Results for crystals that contain selenium: elastic constant C11 and elastic constant C13

Listed below are the elastic constant C11 and elastic constant C13 of 9 crystals that contain selenium. The numbers come from calculations with r2SCAN as the method and VASP 6.6.1 as the code. No calculation enters the mean atomic mass, which follows from the composition given by each formula.

```
crystal            mean atomic mass (u)  C11 (GPa)  C13 (GPa)
Ga2SiSe (I-42d)                      62         98      45.39
MgHg2Te2Se (P3m1)                   127         63      28.39
YTlSe2 (R-3m)                       113         80      27.87
SeO3 (R-3c)                          32        289      98.57
AlCuSe2 (R-3m)                       62         99      36.22
Pb2SeS (P3m1)                       131         54      10.52
LaTlSe2 (R-3m)                      125         71      26.68
ScTlSe2 (R-3m)                      102         87      30.18
Mg2HgSeS2 (P3m1)                     65         85      38.21
```

In most pairs of crystals, the one with the higher mean atomic mass has the lower elastic constant C13. MgHg2Te2Se and YTlSe2 go against this tendency: MgHg2Te2Se has the higher mean atomic mass (127 u against 113 u), yet its elastic constant C13 is higher, 28.39 GPa against 27.87 GPa.